### Transverse speed of sound and band gap of crystals of space group R3m

For 10 crystals of space group R3m we have calculated the transverse speed of sound and band gap with LDA, and the runs were done in CP2K 2026.2. The results are tabulated below. Unlike the other columns, the mean atomic mass is not a computed quantity but follows from the formula.

| crystal | mean atomic mass (u) | transverse speed of sound (km/s) | band gap (eV) |
|---|---|---|---|
| InBP2 | 46.89 | 3.2 | 0.0 |
| Hg2TeS | 140.21 | 1.3 | 0.0 |
| Cd2TeS | 96.12 | 1.7 | 0.0 |
| Zn2TeS | 72.60 | 2.4 | 0.2 |
| AlGaIn2Sb4 | 101.67 | 2.2 | 0.0 |
| Al2Ga2Sb3As | 79.20 | 2.7 | 0.4 |
| Ga7AsP6 | 53.49 | 3.5 | 1.2 |
| GeAs2Te3S | 91.05 | 2.1 | 0.0 |
| SiGe9 | 68.18 | 3.3 | 0.4 |
| BiSb7 | 132.66 | 1.9 | 0.0 |

The highest transverse speed of sound in the table belongs to Ga7AsP6 (3.5 km/s), and the lowest to Hg2TeS (1.3 km/s). On the whole, crystals with a higher transverse speed of sound have a lower mean atomic mass. The tendency is not without exceptions. AlGaIn2Sb4 goes against this: its transverse speed of sound is higher than that of Cd2TeS (2.2 km/s against 1.7 km/s), yet its mean atomic mass is higher (101.67 u against 96.12 u).